## Calculated mean nearest-neighbour distance, Poisson's ratio and transverse speed of sound of crystals that contain mercury

For 13 crystals that contain mercury, we collect here the mean nearest-neighbour distance, Poisson's ratio and transverse speed of sound as calculated with PET-OMAD-S using UPET.

```
crystal           structure  mean nearest-neighbour distance (Å)  Poisson's ratio  transverse speed of sound (km/s)
LuHgSn         half-Heusler                                2.936           0.4605                              0.70
Cd2HgSe3               P3m1                                2.638           0.3727                              1.48
ZnHgTeS                 R3m                                2.448           0.3412                              1.68
Ag2HgSiTe4            I-42m                                2.633           0.3587                              1.48
ZnCd3Hg4Te8              Cm                                2.769           0.3555                              1.38
Zn2CdHg5Se4S4          Amm2                                2.471           0.3645                              1.56
MgHg3Se2S2             P3m1                                2.554           0.3926                              1.34
CdHg3S4               P-43m                                2.532           0.3843                              1.46
Al3InHg2Se8              C2                                2.456           0.2574                              1.85
Hg6Sn2TeSe7              Pm                                2.778           0.3265                              1.34
HgS                wurtzite                                2.542           0.3940                              1.32
Na2HgO2              I4/mmm                                2.117           0.2417                              2.16
Hg4Te3Se                R3m                                2.758           0.3781                              1.20
```

Broadly, crystals with a larger mean nearest-neighbour distance tend to have a lower transverse speed of sound. Not every crystal follows this pattern. Compare Cd2HgSe3 and HgS, whose mean nearest-neighbour distance values are 2.638 Å and 2.542 Å, respectively. Although the mean nearest-neighbour distance of Cd2HgSe3 is larger, its transverse speed of sound (1.48 km/s) is higher than that of HgS (1.32 km/s). The highest transverse speed of sound in the table belongs to Na2HgO2 (2.16 km/s), and the lowest to LuHgSn (0.70 km/s).

As with any such study, the calculations do not show which of these crystals can be made, and some of them have only ever existed on paper.